### Calculated volume per atom and density across crystals of space group Cmmm

We run VASP 6.6.1 with PBE on 10 crystals of space group Cmmm and report their calculated volume per atom and density in the table.

| crystal | volume per atom (Å³) | density (g/cm³) |
|---|---|---|
| IrRuO4 | 10.80 | 9.153 |
| NbWS4 | 19.50 | 5.747 |
| Ta3NbC4 | 11.24 | 12.628 |
| Fe3Ni2Pt | 12.23 | 10.863 |
| BaEuAl8 | 22.47 | 3.733 |
| CuRh | 13.43 | 10.290 |
| Mn3Ni4Pd | 12.50 | 8.400 |
| In4Te3S | 32.17 | 5.640 |
| ZrTi3S8 | 20.71 | 3.282 |
| Ti2Sn3O10 | 11.85 | 5.718 |

The volume per atom ranges from 10.80 Å³ for IrRuO4 to 32.17 Å³ for In4Te3S. Crystals with a larger volume per atom mostly have a lower density.

CuRh and Ti2Sn3O10 run against this tendency: CuRh has the larger volume per atom of the two (13.43 Å³ against 11.85 Å³), yet its density, 10.290 g/cm³, is higher than that of Ti2Sn3O10, 5.718 g/cm³. Density divides mean atomic mass by volume per atom. For CuRh the mean atomic mass is 83.2 u, for Ti2Sn3O10 it is 40.8 u, and this heavier mass makes CuRh the denser of the two even though its volume per atom is larger. Fe3Ni2Pt and IrRuO4 likewise break the pattern. Fe3Ni2Pt shows the larger volume per atom, 12.23 Å³ compared with 10.80 Å³, but its density is higher, at 10.863 g/cm³ compared with 9.153 g/cm³ for IrRuO4. With a mean atomic mass of 80.0 u against 59.5 u, the atoms of Fe3Ni2Pt are heavier than those of IrRuO4. This outweighs the larger volume per atom of Fe3Ni2Pt and makes it the denser crystal. Splitting the table, we find a mean volume per atom of 24.13 Å³ for the 3 crystals that contain sulfur and of 13.50 Å³ for all others.